Comparing ionisation energy, electron affinity and band gap across films that contain phosphorus

The table below lists the ionisation energy, electron affinity and band gap of 10 films that contain phosphorus, and every value in it was calculated with HSE06@PBE in GPAW. The geometry of each crystal was taken from a previous relaxation, which used LDA as its method.

| crystal | crystal structure | film | ionisation energy (eV) | electron affinity (eV) | band gap (eV) |
|---|---|---|---|---|---|
| GaP(11-20) | wurtzite | 7.6 Å | 5.962 | 3.522 | 2.440 |
| GaAlP2(11-20) | P3m1 | 9.6 Å | 6.082 | 3.696 | 2.386 |
| AlIn2As2P(010) | Cm | 4.1 Å | 5.758 | 3.385 | 2.372 |
| AlGa2P3(11-20) | P3m1 | 7.7 Å | 5.954 | 4.008 | 1.946 |
| Ba2PCl(11-20) | R-3m | 9.1 Å | 3.401 | 1.565 | 1.836 |
| InP(10-10) | wurtzite | 14.3 Å | 5.483 | 3.769 | 1.715 |
| Al2Ga3P5(010) | Cm | 5.7 Å | 5.980 | 4.856 | 1.124 |
| In3AsP2(100) | Imm2 | 6.3 Å | 5.449 | 4.388 | 1.060 |
| Al3AsP2(100) | Imm2 | 5.8 Å | 5.932 | 4.940 | 0.992 |
| Al2In2As3P(010) | Cm | 6.1 Å | 5.559 | 4.589 | 0.970 |

As a rule of thumb for this table, a larger electron affinity mostly comes with a smaller band gap, even if not every pair of crystals follows it. Not every pair follows the trend, however. GaAlP2(11-20) has a larger electron affinity than Ba2PCl(11-20), with 3.696 eV compared with 1.565 eV, but its band gap of 2.386 eV is larger than the 1.836 eV of Ba2PCl(11-20).